### Calculated formation energy and density for crystals of four elements

Listed are 15 crystals of four elements with their formation energy and density, as calculated in VASP with PBEsol.

```
crystal,structure,formation energy (eV/atom),density (g/cm³)
Ta2InSnS4,P-6m2,-0.93,7.366
ScAlAsP,Pmm2,-0.61,3.066
LuY3Ni4Sb4,P-43m,-0.94,7.912
ScTaV2Re2,Imm2,-0.28,12.321
K2TaNbO6,Pm,-2.70,5.837
MgCu4SeS4,R3m,-0.38,4.364
LuScAl2O6,I-42m,-3.27,6.420
GaIn3As2N2,P3m1,0.02,6.141
CsCuSnN2,P-4m2,0.37,5.823
Zr2GeSnO8,P2/m,-2.59,5.870
ZnAu2GeTe4,I-4,-0.09,7.390
Mg4ZnCdAs4,Pm,-0.45,4.633
HfVCoSi2,I-4m2,-0.56,8.096
La2YAl3O9,Cmmm,-3.41,6.259
NbSbAs2I2,Imm2,-0.20,5.698
```

No clear relation between density and formation energy was found in this table. A mean density of 8.508 g/cm³ was found for the 3 crystals that contain tantalum, and of 5.973 g/cm³ for the others.